The table below lists volume per atom and density of states near the Fermi level for 9 crystals that contain antimony, all calculated at the SG4 level with VASP 6.6.1.

| crystal | volume per atom (Å³) | DOS within 0.2 eV of the Fermi level (states/eV per atom) |
|---|---|---|
| In2Ni3Sb (P6/mmm) | 16.7 | 0.7 |
| Ga2SbAs (R3m) | 25.5 | 0.0 |
| AlSb (Cmcm) | 22.4 | 0.3 |
| BiSbSe3 (C2/m) | 26.3 | 0.1 |
| GaSb (rock salt) | 22.8 | 0.5 |
| BiSbTe3 (C2/m) | 31.5 | 0.1 |
| InAu2PdSb (P3m1) | 21.0 | 0.4 |
| GaIn3Sb2P2 (R3m) | 28.2 | 0.0 |
| InAu2SnSb (P3m1) | 23.6 | 0.4 |

Crystals with a larger volume per atom mostly have a lower density of states near the Fermi level, though not in every case. Against this trend, BiSbTe3 has a larger volume per atom than Ga2SbAs (31.5 Å³ and 25.5 Å³), but its density of states near the Fermi level of 0.1 states/eV per atom is higher than the 0.0 states/eV per atom of Ga2SbAs.